# Minimum direct gaps for a set of crystals of space group P3m1 that contain chlorine

The minimum direct gaps of 6 crystals of space group P3m1 that contain chlorine were calculated with GPAW 26.7.0 at the HSE06@PBE level and are collected in the table. All structures were relaxed with PBE before these calculations. The mean atomic mass follows from the formula alone and needs no calculation.

```
crystal     minimum direct gap (eV)  mean atomic mass (u)
Tl3BiSbCl9                      3.5                    90
Rb3BiSbCl9                      3.6                    65
K3BiSbCl9                       3.6                    55
CsAu3SbCl                       1.3                   147
Na2LiBr2Cl                      5.4                    41
Cs3SbAsCl9                      3.3                    65
```

The largest minimum direct gap belongs to Na2LiBr2Cl (5.4 eV), the smallest minimum direct gap to CsAu3SbCl (1.3 eV). On the whole, the mean atomic mass is lower where the minimum direct gap is larger. Compare Tl3BiSbCl9 and Cs3SbAsCl9: 3.5 eV against 3.3 eV for the minimum direct gap, but 90 u against 65 u for the mean atomic mass, so the mean atomic mass of Tl3BiSbCl9 is higher despite its larger minimum direct gap.